### On the degree of spin polarisation near the Fermi level and net spin moment per atom of crystals that contain oxygen

Here we turn to 7 crystals that contain oxygen. Their degree of spin polarisation near the Fermi level and net spin moment per atom, as listed in the table, come from calculations with LDA performed in CP2K. The structures used here are those obtained from a preceding relaxation with rev-vdW-DF2. The column for mean atomic mass stands apart from the others, being derived from the formula rather than calculated.

```
crystal           structure  mean atomic mass (u)  degree of spin polarisation (%)  net moment per atom (μB)
CuGe2SnO5              P3m1                 45.28                            46.59                     0.033
ZnNiO2                 R-3m                 39.02                            64.58                     0.453
MnBiO3     cubic perovskite                 62.38                             0.52                     0.752
MnBiO3                 P4mm                 62.38                            67.71                     0.788
MnBiO3                  R3c                 62.38                           100.00                     0.800
MnZnO2                 P4mm                 38.08                            24.48                     0.989
MnGeO2                 C2/m                 39.89                            17.69                     1.178
```

The net spin moment per atom gives little indication of the mean atomic mass here.